For 9 point defects in crystals that contain silicon, the following table gives the change in volume per atom and distance to the site's neighbours as calculated with SevenNet-0 in SevenNet.

| crystal | crystal structure | defect | change in volume (%) | mean distance to neighbours (Å) |
|---|---|---|---|---|
| Ru2Si3 | P-4c2 | 6.25% Co | −0.908 | 2.264 |
| Si | Cmcm | Co-doped, cell of 60 atoms | −0.490 | 2.201 |
| MoSiGe | I4mm | W-doped, cell of 27 atoms | 0.046 | 2.676 |
| Ti2SiGe | Pmmm | Ga-doped, −1.2% biaxial strain in the (100) plane, cell of 32 atoms | 0.591 | 2.812 |
| SiGeO4 | Cmmm | N-doped, cell of 24 atoms | 0.996 | 1.874 |
| Si13Ge3 | Pm | 7.69% Ga | 1.220 | 2.425 |
| Mg2SiO4 | spinel | Al-doped, cell of 28 atoms | 1.916 | 1.806 |
| SiO2 | C2 | 12.5% Ga | 2.845 | 1.838 |
| Mo2Si3Ge | Amm2 | 16.7% In | 4.766 | 2.766 |

No crystal here goes above the change in volume per atom of Mo2Si3Ge with 16.7% In, which is 4.766 %, or below that of Ru2Si3 with 6.25% Co, which is −0.908 %. For these crystals, the distance to the site's neighbours and the change in volume per atom appear to vary independently of each other.